Each row gives one of 18 crystals of space group Pm-3m, with the mean nearest-neighbour distance, transverse speed of sound, Young's modulus and longitudinal speed of sound calculated with PBEsol in Quantum ESPRESSO.

| crystal | mean nearest-neighbour distance (Å) | transverse speed of sound (km/s) | Young's modulus (GPa) | longitudinal speed of sound (km/s) |
|---|---|---|---|---|
| Na4H3I | 2.814 | 2.4 | 30 | 4.124 |
| Ti3NbN4 | 2.128 | 5.7 | 505 | 9.630 |
| Zr3TiN4 | 2.242 | 4.9 | 417 | 8.442 |
| YRh3B | 2.247 | 3.2 | 251 | 5.920 |
| Sc4AsP3 | 2.645 | 4.1 | 159 | 6.923 |
| La3TlC | 2.798 | 2.2 | 91 | 3.787 |
| CsRb3F4 | 2.855 | 1.8 | 34 | 3.300 |
| SrPb3S4 | 2.956 | 2.2 | 80 | 3.873 |
| Y3PbS4 | 2.786 | 2.7 | 112 | 5.020 |
| Ca3PF3 | 2.614 | 3.8 | 86 | 6.367 |
| Sr4TeS3 | 3.079 | 2.7 | 74 | 4.610 |
| Rb4I3F | 3.545 | 1.3 | 15 | 2.399 |
| Sr3PbO | 2.771 | 2.5 | 89 | 4.003 |
| CsK3H4 | 2.905 | 2.1 | 23 | 3.500 |
| Sc3AlO | 2.348 | 4.4 | 177 | 7.544 |
| NaAg3Cl4 | 2.736 | 1.5 | 30 | 3.569 |
| NbSe | 2.494 | 2.8 | 139 | 5.444 |
| NaLi3I4 | 3.027 | 1.8 | 32 | 3.036 |

As a rule, the longitudinal speed of sound is lower where the mean nearest-neighbour distance is larger, with some exceptions. Compared with NaAg3Cl4, Sr4TeS3 has the larger mean nearest-neighbour distance (3.079 Å against 2.736 Å) and still the higher longitudinal speed of sound (4.610 km/s against 3.569 km/s). Rb4I3F has the largest mean nearest-neighbour distance in the table (3.545 Å). The smallest belongs to Ti3NbN4 (2.128 Å).